Calculations with MACE-MPA-0 in MACE gave the mean nearest-neighbour distances of the 8 crystals that contain silicon listed here. Unlike the other columns, the mean atomic mass was derived from the formula rather than calculated.

```
crystal           mean atomic mass (u)  mean nearest-neighbour distance (Å)
Fe2Si (P6_3/mmc)                  46.6                                2.344
SiGe2PbO8 (C2)                    42.4                                1.736
ZrTi3Si3Ge (Pm)                   49.0                                2.521
MoSiSn (P3_212)                   80.9                                2.712
CeFeSi (P4/nmm)                   74.7                                2.528
Co4NiSi10 (I4/m)                  38.4                                2.325
RuSi (rock salt)                  64.6                                2.446
Si3P2N2 (Pm)                      24.9                                1.931
```

The largest mean nearest-neighbour distance was calculated for MoSiSn, at 2.712 Å, and the smallest mean nearest-neighbour distance for SiGe2PbO8, at 1.736 Å. A higher mean atomic mass mostly went together with a larger mean nearest-neighbour distance. An exception was SiGe2PbO8: its mean atomic mass of 42.4 u was higher than the 38.4 u of Co4NiSi10, yet its mean nearest-neighbour distance, 1.736 Å, was smaller than that of Co4NiSi10, 2.325 Å.